For 12 films with (10-10) faces I have put together the minimum direct gap, mean nearest-neighbour distance and ionisation energy below. None of these numbers are measured. They come from PBE calculations run in VASP.

```
crystal,crystal structure,film,minimum direct gap (eV),mean nearest-neighbour distance (Å),ionisation energy (eV)
Lu2Sc4Al3N9(10-10),–,"8 Å, Lu at the surface",0.5,2.034,3.421
AlAs(10-10),wurtzite,7.0 Å,1.7,2.427,5.389
Li4BrCl3(10-10),–,"14 Å, Br at the surface",4.8,2.376,6.818
CdSe(10-10),wurtzite,3.8 Å,1.7,2.610,5.645
ZnS(10-10),wurtzite,10.0 Å,2.2,2.297,6.002
CdTe(10-10),P3_221,9.3 Å,0.6,2.812,5.059
InAs(10-10),wurtzite,11.3 Å,0.5,2.646,4.875
Al6As5P(10-10),P31m,6.0 Å,1.3,2.434,5.490
AlInO3(10-10),P6_3/mmc,11.4 Å,1.3,1.929,5.561
AlInS3(10-10),R-3,3.7 Å,2.0,2.348,6.350
InN(10-10),wurtzite,9.3 Å,0.4,2.119,5.139
GaP(10-10),wurtzite,10.1 Å,1.5,2.338,5.252
```

The mean nearest-neighbour distance is largest for CdTe(10-10) (2.812 Å) and smallest for AlInO3(10-10) (1.929 Å). In this table the mean nearest-neighbour distance and the ionisation energy show no clear relation to each other.